### Work function and density of states near the Fermi level across films that contain tin

Using the unnamed code and r2SCAN, the work function and density of states near the Fermi level were calculated for 15 films that contain tin, as listed in the table below. The crystal structures were relaxed with PBEsol before these calculations.

```
crystal	crystal structure	film	work function (eV)	DOS within 0.2 eV of the Fermi level (states/eV per atom)
Cu3AuSn4(010)	C2/m	6.3 Å	4.43	0.46
PdPtSn8(100)	C222	6.4 Å	4.21	0.30
CuAuSn8(010)	C222	11.6 Å	4.12	0.45
CuAu5Sn6(10-10)	P-3m1	11.2 Å	4.46	0.47
FeSn(10-10)	P6/mmm	16.5 Å	4.29	0.61
HfSn2(0001)	P6_222	12.6 Å	4.02	0.49
Fe3Sn(110)	Fm-3m	8.4 Å	4.59	0.79
Si3GeSnC3(11-20)	R3m	5.0 Å	4.66	0.27
Ni3Sn2(100)	Pnma	10.6 Å	4.64	0.63
Cu2AgSn(100)	Pmn2_1	6.7 Å	4.61	0.37
CdSnSb2(11-20)	R3m	6.9 Å	4.94	0.51
Ni3Sn2Sb2(001)	C2/m	15.3 Å	4.48	0.47
CoCuSn2(11-20)	P-3m1	8.0 Å	4.49	0.72
CoCu2Au3Sn6(10-10)	P-3m1	3.6 Å	4.56	0.56
SnTeSe(11-20)	P3m1	6.2 Å	5.04	0.28
```

The work function and the density of states near the Fermi level vary largely independently of each other across the table. Although the work function is almost the same for Si3GeSnC3(11-20) and Ni3Sn2(100), at 4.66 eV and 4.64 eV, the density of states near the Fermi level differs clearly: 0.27 states/eV per atom against 0.63 states/eV per atom.